### Computed distance to the site's neighbours and change in volume per atom for a set of point defects in crystals that contain sulfur

Calculated values of distance to the site's neighbours and change in volume per atom are reported here for 7 point defects in crystals that contain sulfur. They were obtained with SIESTA 5.4.2 at the PBE+D3(BJ) level.

```
crystal     crystal structure                                             defect  mean distance to neighbours (Å)  change in volume (%)
SrLa2Se2S2                 Cc                                              25% P                           3.1679                  0.34
Hg2TeS                  P-4m2  12.5% Br, −0.5% biaxial strain in the (001) plane                           3.0023                  1.75
Sn3Se4S2                 P3m1                                           6.25% Bi                           2.8836                  2.07
Ga4Te2SeS                P3m1                                           6.25% Sn                           2.7967                  1.28
Zn2Cd2TeS3               P3m1                                             25% In                           2.6719                  5.88
MgHg4S5                 I-4m2                                              10% P                           2.4998                 -0.30
CsHSO4                 P2_1/c                          N-doped, cell of 28 atoms                           1.3646                  1.39
```

The data do not reveal any clear connection between the change in volume per atom and the distance to the site's neighbours. Zn2Cd2TeS3 with 25% In shows the largest change in volume per atom of all entries, 5.88 %. At the other end of the range lies MgHg4S5 with 10% P, with -0.30 %.